### Volume per atom and density of states near the Fermi level of crystals of space group P-6m2

Using GPAW 26.7.0 with PBE, we obtained the volume per atom and density of states near the Fermi level of 12 crystals of space group P-6m2, listed below. Unlike the other columns, the mean atomic mass follows from the composition.

| crystal | mean atomic mass (u) | volume per atom (Å³) | DOS within 0.2 eV of the Fermi level (states/eV per atom) |
|---|---|---|---|
| Mg7Ti | 27.3 | 21.852 | 0.65 |
| Ge3Pb | 106.3 | 28.365 | 0.17 |
| Ti6GaSb | 59.8 | 17.122 | 1.03 |
| Ta2NbC3 | 81.8 | 11.610 | 0.84 |
| AlCu2Ag | 65.5 | 16.673 | 0.36 |
| Mn6PtIr | 89.6 | 11.858 | 0.79 |
| ScV2BrN2 | 42.5 | 13.209 | 0.76 |
| Co2NiSiGe | 55.5 | 12.439 | 0.91 |
| Sc2TaSbN4 | 56.1 | 11.907 | 0.22 |
| Al3WN4 | 40.1 | 9.174 | 0.21 |
| Na2GeSnO4 | 37.7 | 15.028 | 0.03 |
| KIn2TlC2 | 82.9 | 22.407 | 0.22 |

In this set, the volume per atom spans 9.174 Å³ (Al3WN4) to 28.365 Å³ (Ge3Pb). We find no clear connection between the volume per atom and the density of states near the Fermi level in this set. With almost equal volumes per atom of 11.858 Å³ and 11.907 Å³, Mn6PtIr and Sc2TaSbN4 still differ clearly in density of states near the Fermi level: 0.79 states/eV per atom against 0.22 states/eV per atom.